Films with (001) faces that contain oxygen: calculated band gap, surface energy and electron affinity

The band gap, surface energy and electron affinity of 12 films with (001) faces that contain oxygen are listed in the table below. All values were calculated at the PBEsol level with GPAW.

\begin{tabular}{lrrrrr}
\hline
crystal & crystal structure & film & band gap (eV) & surface energy (J/m²) & electron affinity (eV) \\
\hline
YNbO4(001) & P2\_1 & 5.3 Å & 2.37 & 1.803 & 1.242 \\
KSbO2(001) & C2/c & 6.9 Å & 1.88 & 0.336 & 2.608 \\
ZrHfO4(001) & P2\_1/c & 5.4 Å & 3.57 & 1.372 & 3.187 \\
ScTaO4(001) & P2/c & 7.7 Å & 2.99 & 1.533 & 3.536 \\
LuNbO4(001) & P2/c & 7.8 Å & 3.47 & 1.019 & 3.814 \\
NbInO4(001) & P2/c & 10.3 Å & 2.69 & 1.256 & 4.087 \\
PbGeO3(001) & C2/m & 13.4 Å & 1.33 & 0.365 & 4.140 \\
TaNO(001) & C2/m & 6.4 Å & 1.87 & 1.289 & 4.194 \\
TiWO4(001) & P2\_1/c & 4.9 Å & 0.34 & 1.019 & 4.438 \\
TiSiO4(001) & P2\_1 & 4.8 Å & 0.96 & 1.282 & 5.003 \\
NbNO(001) & P2\_1/c & 10.2 Å & 1.56 & 1.633 & 5.343 \\
SnO2(001) & Pbcn & 7.9 Å & 0.74 & 1.587 & 6.559 \\
\hline
\end{tabular}

A larger band gap is generally accompanied by a smaller electron affinity, although the trend is not strict. This tendency does not hold for LuNbO4(001) and YNbO4(001). Although LuNbO4(001) has the larger band gap of the two (3.47 eV against 2.37 eV), its electron affinity, 3.814 eV, is larger than that of YNbO4(001), 1.242 eV. Another deviation is observed for ScTaO4(001), whose band gap is larger than that of KSbO2(001) (2.99 eV versus 1.88 eV). Nevertheless, the electron affinity obtained for ScTaO4(001), 3.536 eV, is larger than the 2.608 eV found for KSbO2(001).